Here we list density of states near the Fermi level and mean nearest-neighbour distance for 20 crystals of two elements. The calculations used vdW-DF-cx and were run in SIESTA.

| crystal | DOS within 0.2 eV of the Fermi level (states/eV per atom) | mean nearest-neighbour distance (Å) |
|---|---|---|
| Ge3Sn (P3m1) | 0.07 | 2.55 |
| GaBi (zinc blende) | 0.10 | 2.77 |
| SiSn (P3m1) | 0.16 | 2.54 |
| LuH2 (fluorite) | 0.19 | 2.15 |
| TiSi2 (Cmcm) | 0.27 | 2.50 |
| CaSi2 (I4_1/amd) | 0.27 | 2.57 |
| MgAg6 (I4/mmm) | 0.28 | 2.86 |
| GeSe2 (CdI2 type) | 0.28 | 2.61 |
| WO2 (rutile) | 0.30 | 1.97 |
| AlIr (CsCl type) | 0.33 | 2.60 |
| Al2In (Cmcm) | 0.42 | 2.88 |
| LaSi2 (I4_1/amd) | 0.52 | 2.63 |
| LaIn3 (Cu3Au type) | 0.53 | 3.35 |
| VSi2 (P6_222) | 0.58 | 2.49 |
| Ca2P (R-3m) | 0.60 | 2.82 |
| Fe3Ni2 (P4/mmm) | 0.69 | 2.44 |
| MoGe (P2_13) | 0.75 | 2.51 |
| Zr3Au (Pm-3n) | 1.03 | 2.81 |
| TaSn (P6_3/mmc) | 1.12 | 2.74 |
| Nb3Au (Pm-3n) | 1.45 | 2.67 |

Among these crystals, the density of states near the Fermi level of Nb3Au is highest, at 1.45 states/eV per atom. The density of states near the Fermi level of Ge3Sn is lowest, at 0.07 states/eV per atom. The mean nearest-neighbour distance does not follow the density of states near the Fermi level in any clear way in these data. Compare LaSi2 (density of states near the Fermi level 0.52 states/eV per atom, mean nearest-neighbour distance 2.63 Å) with LaIn3 (density of states near the Fermi level 0.53 states/eV per atom, mean nearest-neighbour distance 3.35 Å). The density of states near the Fermi level is close, the mean nearest-neighbour distance is clearly different.